# Mean nearest-neighbour distance, net spin moment per atom, density and formation energy across crystals that contain cadmium

The mean nearest-neighbour distance, net spin moment per atom, density and formation energy below are computed values. We got them with PBEsol in VASP, for 7 crystals that contain cadmium.

| crystal | structure | mean nearest-neighbour distance (Å) | net moment per atom (μB) | density (g/cm³) | formation energy (eV/atom) |
|---|---|---|---|---|---|
| MgTi4CdO8 | F-43m | 2.02 | 0.13 | 4.81 | -2.684 |
| Ca2CdNiO6 | P4/mmm | 2.03 | 0.17 | 4.70 | -1.332 |
| VCdO3 | Cmmm | 1.88 | 0.20 | 4.37 | -1.589 |
| PrCdHg2 | Heusler | 3.12 | 0.57 | 11.64 | -0.449 |
| CdFePtPb | P4mm | 2.81 | 0.67 | 13.29 | 0.268 |
| CdCoO2 | P4/mmm | 2.23 | 0.75 | 7.44 | -0.623 |
| Cr4CdFeS8 | F-43m | 2.35 | 1.13 | 4.20 | -0.610 |

Now compare the formation energy with the mean nearest-neighbour distance. A higher formation energy mostly comes with a larger mean nearest-neighbour distance. The trend isn't perfect. Compare VCdO3 with MgTi4CdO8. Formation energy: -1.589 eV/atom and -2.684 eV/atom. Mean nearest-neighbour distance: 1.88 Å and 2.02 Å. So VCdO3 has the higher formation energy, but its mean nearest-neighbour distance is smaller.